### Minimum optical phonon frequency and shear modulus of crystals of space group Amm2

For 12 crystals of space group Amm2, minimum optical phonon frequency and shear modulus were calculated with MACE-MPA-0, using MACE. The atomic mass column is taken from the chemical formula alone.

```
crystal      min. optical phonon at Γ (cm⁻¹)  shear modulus (GPa)  mean atomic mass (u)
Au4SiGeSb4                              18.7                    9                 137.6
GePb4C3                                 48.5                   27                 117.2
NiPt2Ge2                                48.8                   49                 118.8
Pd5PtGe3                                53.4                   43                 105.0
PtIr3Si2Ge2                             57.2                   63                 121.6
Li2TaNbO6                               60.5                   17                  38.4
Pd3PtSi2Ge2                             69.6                   48                  89.5
Ti3CoPd2Ge3                             79.8                   65                  70.4
Ti3PtSi4                                92.8                   49                  56.4
ScVSi2Ge2                               95.4                   73                  49.6
CaTi2SnO6                              101.1                   44                  35.1
MgBe3O4                                134.3                   68                  14.4
```

Minimum optical phonon frequency ranges from 18.7 cm⁻¹ for Au4SiGeSb4 to 134.3 cm⁻¹ for MgBe3O4. Crystals with a higher mean atomic mass mostly have a lower minimum optical phonon frequency. The trend fails for PtIr3Si2Ge2 against GePb4C3. Mean atomic mass: 121.6 u and 117.2 u. Minimum optical phonon frequency: 57.2 cm⁻¹ and 48.5 cm⁻¹. So PtIr3Si2Ge2 has the higher mean atomic mass, yet its minimum optical phonon frequency is higher.